Calculated maximum shift of a host atom and maximum gap near the Fermi level for point defects in crystals that contain bismuth

We start from 8 point defects in crystals that contain bismuth. For each of them the table gives the maximum shift of a host atom and maximum gap near the Fermi level, calculated at the r2SCAN+D4 level with the unnamed code.

```
crystal	crystal structure	defect	max. shift of a host atom (Å)	max. gap near the Fermi level (eV)
Al2In2BiP3	Pm	Bi-on-In antisite (next to 1 Bi and 3 P), cell of 32 atoms	0.26	0.5
Bi2Te3	–	Te vacancy (3-fold site), sheet, cell of 34 atoms	0.17	0.7
SiBiTe3	–	Si-on-Bi antisite, sheet, cell of 30 atoms	0.26	0.9
BiSb3Te4S2	R3m	Bi-on-Te antisite (site 3 of 4), cell of 30 atoms	0.27	0.9
RbBiTe2	P6_3/mmc	Bi vacancy, cell of 31 atoms	0.03	1.2
KBiS2	R-3m	Bi vacancy, cell of 27 atoms	0.21	2.0
Ba2BiSbCl2O4	Amm2	Cl vacancy (21-fold site), cell of 29 atoms	0.04	2.4
Bi2SeO5	Aem2	O interstitial, cell of 33 atoms	0.55	3.4
```

Of the crystals in the table, the O interstitial in Bi2SeO5 has the largest maximum shift of a host atom, 0.55 Å, and the Bi vacancy in RbBiTe2 has the smallest, 0.03 Å. We looked for a link between the maximum gap near the Fermi level and the maximum shift of a host atom in this table and found none that is clear.